Densities of states near the Fermi level of crystals that contain silicon

Using VASP with MS2, we obtained the densities of states near the Fermi level of 8 crystals that contain silicon, listed in the table below. All crystals entered the calculations in structures previously relaxed with r2SCAN. The mean atomic mass is not a result of the calculations. It follows directly from the formula.

| crystal | structure | DOS within 0.2 eV of the Fermi level (states/eV per atom) | mean atomic mass (u) |
|---|---|---|---|
| NiSi | Pnma | 0.271 | 43 |
| NiSi | Pmmn | 0.259 | 43 |
| SrSi2 | I4_1/amd | 0.281 | 48 |
| Nb2SiC | Pmmn | 0.519 | 56 |
| TiTaSi4 | F222 | 0.250 | 57 |
| Si3Ge3Pb2C2 | R3m | 0.196 | 74 |
| IrSi | Pnma | 0.381 | 110 |
| Si3Sn2Pb3 | P3m1 | 0.452 | 118 |

In these data, the density of states near the Fermi level does not follow the mean atomic mass in any clear way. Nb2SiC and TiTaSi4 have nearly the same mean atomic mass, 56 u and 57 u, but clearly different densities of states near the Fermi level, 0.519 states/eV per atom and 0.250 states/eV per atom.